Computed density, minimum direct gap and mean nearest-neighbour distance across crystals that contain sulfur

For 13 crystals that contain sulfur, density, minimum direct gap and mean nearest-neighbour distance were computed with SIESTA at the vdW-DF-cx level and are collected below. Mean atomic masses follow directly from the chemical formulae and were not computed.

| crystal | structure | mean atomic mass (u) | density (g/cm³) | minimum direct gap (eV) | mean nearest-neighbour distance (Å) |
|---|---|---|---|---|---|
| ZnS | wurtzite | 48.72 | 4.2 | 2.4 | 2.3285 |
| MgPbS2 | R3m | 73.91 | 4.3 | 1.7 | 2.5718 |
| Zn2CdS3 | P3m1 | 56.56 | 4.3 | 1.6 | 2.3753 |
| W2Se3S | P3m1 | 106.11 | 8.9 | 1.3 | 2.5137 |
| MoTeS | R3m | 85.20 | 6.7 | 1.3 | 2.5362 |
| Ag3AsS3 | R3c | 70.67 | 5.7 | 1.3 | 2.3935 |
| Zn4TeSe2S | Pmm2 | 72.39 | 5.2 | 1.2 | 2.4408 |
| Mo2Se3S | P3m1 | 76.81 | 6.4 | 1.2 | 2.5064 |
| GeS2 | P4_2/nmc | 45.58 | 3.5 | 1.0 | 2.2801 |
| SnS2 | R-3m | 60.94 | 4.4 | 0.9 | 2.6091 |
| Pb5Te2S3 | R-3m | 138.74 | 7.8 | 0.5 | 3.0661 |
| TiS3 | P2_1/m | 36.01 | 3.3 | 0.3 | 2.2738 |
| CdZnS2 | P-6m2 | 60.48 | 4.0 | 0.2 | 2.4029 |

Across the set, mean nearest-neighbour distance spans 2.2738 Å (TiS3) to 3.0661 Å (Pb5Te2S3). Where the mean nearest-neighbour distance is larger, the mean atomic mass is usually higher too. For SnS2 and Mo2Se3S, the trend is reversed: 2.6091 Å against 2.5064 Å in mean nearest-neighbour distance, but 60.94 u against 76.81 u in mean atomic mass, so the mean atomic mass of SnS2 is lower.